**Formation energy and mean nearest-neighbour distance of crystals of space group R-3m that contain silicon**

The table below gives the calculated formation energy and mean nearest-neighbour distance of 9 crystals of space group R-3m that contain silicon, obtained with MACE-MPA-0 in MACE. Unlike the other columns, the mean atomic mass comes straight from the formula rather than from the calculations.

| crystal | mean atomic mass (u) | formation energy (eV/atom) | mean nearest-neighbour distance (Å) |
|---|---|---|---|
| BaSi2 | 64.50 | −0.28 | 2.741 |
| ZrTaSi2 | 82.09 | −0.44 | 2.595 |
| Hf5Si4N | 101.88 | −0.71 | 2.554 |
| TiTaSi2 | 71.25 | −0.30 | 2.527 |
| Li2Si | 13.99 | −0.22 | 2.500 |
| CoPdRu2Si8 | 49.35 | −0.30 | 2.388 |
| TiNiSi4 | 36.48 | −0.34 | 2.382 |
| CoNi3Si8 | 38.31 | −0.40 | 2.329 |
| Si5PbN8 | 32.83 | −0.44 | 1.875 |

BaSi2 has the largest mean nearest-neighbour distance in the table (2.741 Å), and Si5PbN8 the smallest mean nearest-neighbour distance (1.875 Å). On the whole, the mean atomic mass is higher where the mean nearest-neighbour distance is larger. Compare Li2Si and CoNi3Si8: 2.500 Å against 2.329 Å for the mean nearest-neighbour distance, but 13.99 u against 38.31 u for the mean atomic mass, so the mean atomic mass of Li2Si is lower despite its larger mean nearest-neighbour distance. BaSi2 and Hf5Si4N are a further exception: BaSi2 has the larger mean nearest-neighbour distance (2.741 Å against 2.554 Å), yet its mean atomic mass is lower (64.50 u against 101.88 u). TiTaSi2 and Li2Si have nearly the same mean nearest-neighbour distance (2.527 Å and 2.500 Å) but clearly different mean atomic masses (71.25 u and 13.99 u).